### Exercise: comparing mean nearest-neighbour distance, work function, density of states near the Fermi level and surface energy across films with (001) faces

Here we look at 8 films with (001) faces. Their mean nearest-neighbour distance, work function, density of states near the Fermi level and surface energy were calculated with PBEsol, using the unnamed plane-wave code, and are collected in the table.

| crystal | crystal structure | film | mean nearest-neighbour distance (Å) | work function (eV) | DOS within 0.2 eV of the Fermi level (states/eV per atom) | surface energy (J/m²) |
|---|---|---|---|---|---|---|
| LuS(001) | rock salt | 10.6 Å | 2.61 | 2.53 | 0.5 | 0.7 |
| V3Cu2(001) | I4/mmm | 6.9 Å | 2.54 | 4.63 | 1.3 | 2.4 |
| CoNiRu(001) | P2_1/m | 12.3 Å | 2.47 | 5.37 | 1.6 | 2.8 |
| PdSi(001) | Pnma | 18.3 Å | 2.42 | 4.65 | 0.3 | 1.8 |
| Ni2RuSi6(001) | Immm | 17.4 Å | 2.34 | 5.09 | 0.3 | 1.9 |
| Ni2SiGe(001) | P2_1 | 13.8 Å | 2.31 | 4.59 | 0.4 | 1.0 |
| Rh2WO6(001) | P4_2/mnm | 4.5 Å | 1.92 | 4.98 | 1.0 | 2.1 |
| LaNiBN(001) | P4/nmm | 22.1 Å | 1.89 | 2.22 | 0.5 | 1.0 |

As a rule, the work function and the surface energy rise together here, although the rule need not hold for every pair. Not every pair follows this. Although Ni2RuSi6(001) has a larger work function than V3Cu2(001) (5.09 eV against 4.63 eV), its surface energy is lower (1.9 J/m² against 2.4 J/m²). Of the crystals in the table, CoNiRu(001) has the largest work function, 5.37 eV, and LaNiBN(001) the smallest, 2.22 eV.